Below are the band gap and effective electron mass of 7 crystals that contain germanium. They were calculated, not measured. The method was r2SCAN, and the program was GPAW 26.7.0. The mean atomic mass is not a result of the calculations. It follows from the formula.

| crystal | structure | band gap (eV) | mean atomic mass (u) | electron mass (mₑ) |
|---|---|---|---|---|
| ZrTi2GeO8 | Pm | 3.41 | 32.3 | 1.73 |
| Si3Ge2SnN8 | Pm | 3.12 | 32.9 | 0.38 |
| K2GeBr6 | Fm-3m | 0.89 | 70.0 | 0.33 |
| SiGeN2O | Cc | 4.54 | 28.9 | 0.43 |
| NaAg3Ge2S6 | P1 | 1.34 | 57.0 | 0.24 |
| HfGeSn2O8 | Cmm2 | 2.57 | 51.4 | 0.30 |
| Si2Ge3Sn | Cc | 0.65 | 65.5 | 0.27 |

Sorted by band gap, the table starts with Si2Ge3Sn at 0.65 eV. It ends with SiGeN2O at 4.54 eV. The table shows a tendency. A larger band gap usually comes with a lower mean atomic mass. An exception appears with K2GeBr6 and Si2Ge3Sn. With 0.89 eV, K2GeBr6 has the larger band gap, while Si2Ge3Sn has 0.65 eV. The mean atomic mass of K2GeBr6, 70.0 u, is higher than the 65.5 u of Si2Ge3Sn. The mean band gap is 3.51 eV for the 3 crystals that contain oxygen. For the rest it is 1.50 eV.